This brief records the electron affinity, surface energy and minimum direct gap calculated for 9 films with (11-20) faces. All values came from PBEsol calculations run in GPAW 26.7.0.

```
crystal           crystal structure   film  electron affinity (eV)  surface energy (J/m²)  minimum direct gap (eV)
VGaC2(11-20)                    R3m  9.8 Å                   3.937                   1.98                      0.7
LuZnCuAs2(11-20)               P3m1  6.0 Å                   4.091                   1.02                      0.3
GaBSbAs(11-20)                  R3m  3.8 Å                   4.075                   0.65                      1.3
AlGaBSb3(11-20)                P3m1  8.3 Å                   4.286                   0.50                      0.7
In3AsPN(11-20)                 P3m1  4.0 Å                   3.835                   0.40                      1.6
Sn2TeSe(11-20)                 R-3m  8.6 Å                   4.032                   0.32                      0.6
Sn3Te2Se(11-20)               P-3m1  4.4 Å                   3.758                   0.26                      1.0
Pb2SeS(11-20)                  R-3m  4.2 Å                   3.223                   0.26                      1.8
CsRbH2(11-20)                  R-3m  6.4 Å                   1.145                   0.26                      2.0
```

In general, the electron affinity was smaller where the minimum direct gap was larger. GaBSbAs(11-20) (minimum direct gap 1.3 eV, electron affinity 4.075 eV) and VGaC2(11-20) (minimum direct gap 0.7 eV, electron affinity 3.937 eV) did not fit: the crystal with the larger minimum direct gap had the larger electron affinity. Of all entries, CsRbH2(11-20) gave the largest minimum direct gap (2.0 eV) and LuZnCuAs2(11-20) the smallest (0.3 eV).